## Crystals of space group Pmm2 that contain iridium: density of states near the Fermi level, lattice parameter b, volume per atom and formation energy

We calculate the density of states near the Fermi level, lattice parameter b, volume per atom and formation energy of 10 crystals of space group Pmm2 that contain iridium. We use PBE and run the calculations in Quantum ESPRESSO. The table below shows the results.

```json
[
  {"crystal": "NiIrSi2", "DOS within 0.2 eV of the Fermi level (states/eV per atom)": 0.296, "b (Å)": 3.50, "volume per atom (Å³)": 12.8, "formation energy (eV/atom)": -0.5048},
  {"crystal": "CoNiCuIr", "DOS within 0.2 eV of the Fermi level (states/eV per atom)": 1.176, "b (Å)": 3.60, "volume per atom (Å³)": 12.2, "formation energy (eV/atom)": 0.0732},
  {"crystal": "PdIrSi2", "DOS within 0.2 eV of the Fermi level (states/eV per atom)": 0.310, "b (Å)": 3.62, "volume per atom (Å³)": 14.1, "formation energy (eV/atom)": -0.5094},
  {"crystal": "NiCuIrRu", "DOS within 0.2 eV of the Fermi level (states/eV per atom)": 1.017, "b (Å)": 3.72, "volume per atom (Å³)": 12.9, "formation energy (eV/atom)": 0.0738},
  {"crystal": "TiNi3Ir3W", "DOS within 0.2 eV of the Fermi level (states/eV per atom)": 0.576, "b (Å)": 3.80, "volume per atom (Å³)": 13.4, "formation energy (eV/atom)": -0.3819},
  {"crystal": "TaNbIrRu5", "DOS within 0.2 eV of the Fermi level (states/eV per atom)": 1.082, "b (Å)": 3.90, "volume per atom (Å³)": 14.8, "formation energy (eV/atom)": -0.2585},
  {"crystal": "Co2NiIr", "DOS within 0.2 eV of the Fermi level (states/eV per atom)": 1.017, "b (Å)": 4.14, "volume per atom (Å³)": 12.0, "formation energy (eV/atom)": 0.0109},
  {"crystal": "NbPtIrMo5", "DOS within 0.2 eV of the Fermi level (states/eV per atom)": 1.223, "b (Å)": 5.03, "volume per atom (Å³)": 15.9, "formation energy (eV/atom)": -0.1556},
  {"crystal": "NbPtIrW5", "DOS within 0.2 eV of the Fermi level (states/eV per atom)": 1.058, "b (Å)": 5.06, "volume per atom (Å³)": 16.1, "formation energy (eV/atom)": -0.0683},
  {"crystal": "Ta5NbPtIr", "DOS within 0.2 eV of the Fermi level (states/eV per atom)": 0.731, "b (Å)": 5.19, "volume per atom (Å³)": 17.3, "formation energy (eV/atom)": -0.4458}
]
```

At the top of the lattice parameter b scale stands Ta5NbPtIr, with 5.19 Å. At the bottom stands NiIrSi2, with 3.50 Å. The table shows a trend. The volume per atom is usually larger in crystals whose lattice parameter b is larger. PdIrSi2 has a lattice parameter b of 3.62 Å and a volume per atom of 14.1 Å³. Co2NiIr has a larger lattice parameter b, 4.14 Å. Its volume per atom, 12.0 Å³, is nonetheless smaller. This pair goes against the trend. The mean lattice parameter b is 5.09 Å for the 3 crystals that contain platinum and 3.75 Å for all others.